The 8 films with (110) faces in the following table are characterised by their electron affinity, minimum direct gap and ionisation energy, each value being the result of a calculation with optB88-vdW in CP2K. All structures had first been relaxed with PBEsol, and the present calculations were carried out on these relaxed structures.

| crystal | crystal structure | film | electron affinity (eV) | minimum direct gap (eV) | ionisation energy (eV) |
|---|---|---|---|---|---|
| LuNiSb(110) | half-Heusler | 4.4 Å | 3.440 | 0.15 | 3.59 |
| InBi(110) | zinc blende | 9.5 Å | 4.028 | 0.23 | 4.26 |
| ZrSnS4(110) | Imma | 7.7 Å | 5.521 | 0.90 | 6.39 |
| SrSnS2(110) | – | 8 Å, Sn at the surface | 4.354 | 1.12 | 5.40 |
| SiGe(110) | zinc blende | 7.8 Å, H-capped | 3.380 | 1.48 | 4.86 |
| BaSrS2(110) | – | 8 Å, Ba at the surface | 1.864 | 1.94 | 3.78 |
| SrS(110) | – | 8 Å, Sr at the surface | 2.255 | 2.14 | 4.40 |
| SrCaS2(110) | – | 8 Å, Ca at the surface | 2.604 | 2.28 | 4.89 |

The electron affinity and the minimum direct gap tend to run in opposite directions: where the electron affinity is larger, the minimum direct gap is mostly smaller. The tendency does not hold everywhere. Compared with LuNiSb(110), ZrSnS4(110) has the larger electron affinity (5.521 eV against 3.440 eV) but a minimum direct gap that is larger, 0.90 eV against 0.15 eV. A mean minimum direct gap of 1.87 eV is found for the 4 crystals that contain strontium, and of 0.69 eV for the rest. Among these crystals the minimum direct gap is largest for SrCaS2(110), at 2.28 eV, and smallest for LuNiSb(110), at 0.15 eV. A similar electron affinity does not imply a similar minimum direct gap, as LuNiSb(110) and SiGe(110) show: their electron affinities of 3.440 eV and 3.380 eV nearly coincide, while their minimum direct gaps are 0.15 eV and 1.48 eV.